We calculated the band gaps of 9 crystals of space group I4/mmm that contain indium with PBE in Quantum ESPRESSO 7.5. The results are collected in the table below. Before these calculations, the structures had been relaxed with PBEsol, which is a different method. The mean atomic mass follows from the chemical formula alone, so it is not a calculated result.

| crystal | mean atomic mass (u) | band gap (eV) |
|---|---|---|
| GaIn2N3 | 57 | 0.21 |
| Ga2InN3 | 49 | 0.35 |
| SrIn4 | 109 | 0.00 |
| Lu2InN3 | 84 | 0.89 |
| Sc2InN3 | 41 | 0.56 |
| In5Te3S2 | 102 | 0.00 |
| InPd3 | 109 | 0.00 |
| Y2InN3 | 56 | 0.77 |
| Al2InN3 | 35 | 2.20 |

The table shows a tendency for the band gap to decrease as the mean atomic mass increases. Some crystals do not fit this tendency. Compare Lu2InN3 and Ga2InN3. Lu2InN3 has the higher mean atomic mass, 84 u against 49 u. Its band gap, however, is larger: 0.89 eV against 0.35 eV. The mean band gap is 0.83 eV for the 6 crystals that contain nitrogen and 0.00 eV for the crystals that do not.